### Results for crystals of space group R32 that contain aluminium: density of states near the Fermi level, formation energy and band gap

Below are the calculated density of states near the Fermi level, formation energy and band gap of 9 crystals of space group R32 that contain aluminium. The calculations used PBEsol as implemented in GPAW 26.7.0. The mean atomic mass depends only on the formula of a crystal and is therefore not part of the calculated results.

```
crystal    DOS within 0.2 eV of the Fermi level (states/eV per atom)  formation energy (eV/atom)  mean atomic mass (u)  band gap (eV)
TiAl2BiO6                                                        0.3                       −2.37                    41          0.000
Zr3Nb2Al                                                         1.2                        0.03                    81          0.000
Al3S2                                                            0.4                       −0.10                    29          0.000
Zr3Ta2Al                                                         1.1                        0.04                   110          0.000
Zr3Ti2Al                                                         1.1                       −0.07                    66          0.000
Al2SnPbO6                                                        0.1                       −2.04                    48          0.000
BaNbAl2O6                                                        0.5                       −2.56                    38          0.000
V2Al3As3                                                         0.5                       −0.06                    51          0.000
Nb3Al2W3                                                         0.9                       −0.12                   111          0.000
```

The highest formation energy in the table belongs to Zr3Ta2Al (0.04 eV/atom), the lowest to BaNbAl2O6 (−2.56 eV/atom). On the whole, density of states near the Fermi level and formation energy rise together in this table: where the density of states near the Fermi level is higher, the formation energy is mostly higher too. A departure from this pattern is seen for BaNbAl2O6 and Al2SnPbO6. Their densities of states near the Fermi level are 0.5 states/eV per atom and 0.1 states/eV per atom, so BaNbAl2O6 has the higher density of states near the Fermi level, but the formation energies are −2.56 eV/atom and −2.04 eV/atom, so the formation energy of BaNbAl2O6 is lower. The 3 crystals that contain oxygen have a mean formation energy of −2.32 eV/atom, compared with −0.05 eV/atom for the others.